Here 12 crystals of four elements are compared by their Young's modulus and band gap, each value calculated with PBEsol as implemented in the unnamed code. Usually the band gaps obtained with PBEsol fall below the measured ones.

```
crystal            Young's modulus (GPa)  band gap (eV)
HfTaVC3 (Imm2)                    507.99            0.0
Zr2TaNbN4 (P-6m2)                 436.75            0.0
VMoSi2Ge2 (Aem2)                  341.69            0.0
TaAlCoNi (P4mm)                   250.79            0.0
Nb4Ru2CN (P-3m1)                  241.20            0.0
Li2NbBiO6 (P4/m)                  185.69            0.0
TaAlCuAg (P4mm)                   183.39            0.0
SrGa2Ge2O8 (P-3)                   79.93            3.0
Sr2ZnAsP (Cmc2_1)                  75.93            0.5
Al2GaInSb4 (Pmm2)                  69.19            0.4
Sc2CuAgS4 (I-4)                    27.11            1.3
Cs3K2AgSb2 (R-3m)                  20.88            1.1
```

At the top of the range stands HfTaVC3, with a Young's modulus of 507.99 GPa. At the bottom stands Cs3K2AgSb2, with 20.88 GPa. As a rule, though not without exceptions, a larger band gap goes with a lower Young's modulus in this table. Against the tendency, SrGa2Ge2O8 combines a larger band gap than Al2GaInSb4 (3.0 eV against 0.4 eV) with a Young's modulus that is higher (79.93 GPa against 69.19 GPa). Averaged over the 4 crystals that contain tantalum, the Young's modulus comes to 344.73 GPa, compared with 130.20 GPa for the rest.